This table contains elastic constant C12, shear modulus and Poisson's ratio of 10 crystals that contain zirconium. The values come from PET-OMAD-S calculations run in UPET.

```
crystal             C12 (GPa)  shear modulus (GPa)  Poisson's ratio
ZrHfN2 (P-6m2)          148.9               149.26           0.2388
Zr3HfN4 (P-6m2)         145.9               146.68           0.2372
Zr3Hf3WN7 (I4mm)        242.4               127.20           0.2902
ZrSiGe4N8 (R3m)         155.8               118.21           0.2850
ZrCO4 (I4_1/amd)         27.2               116.85           0.2697
ZrN (NiAs type)         108.0               113.51           0.2830
ZrAlC2 (P4/mmm)         117.0               105.06           0.2716
ZrHfBe10 (P6/mmm)        85.9               101.23           0.1556
ZrCu2Bi2 (P-3m1)         46.6                17.88           0.3120
Zr3Hf (Cu3Au type)       88.7                11.89           0.4359
```

Where the elastic constant C12 is higher, the shear modulus is usually higher too. The tendency does not hold for Zr3Hf compared with ZrCO4. With elastic constant C12 values of 88.7 GPa and 27.2 GPa, their shear moduli are 11.89 GPa and 116.85 GPa, so the shear modulus of Zr3Hf is lower. Likewise, Zr3Hf3WN7 has a higher elastic constant C12 than ZrHfN2 (242.4 GPa against 148.9 GPa) and yet a shear modulus that is lower (127.20 GPa against 149.26 GPa). The 5 crystals that contain nitrogen have a mean elastic constant C12 of 160.2 GPa. For the others the mean is 73.1 GPa.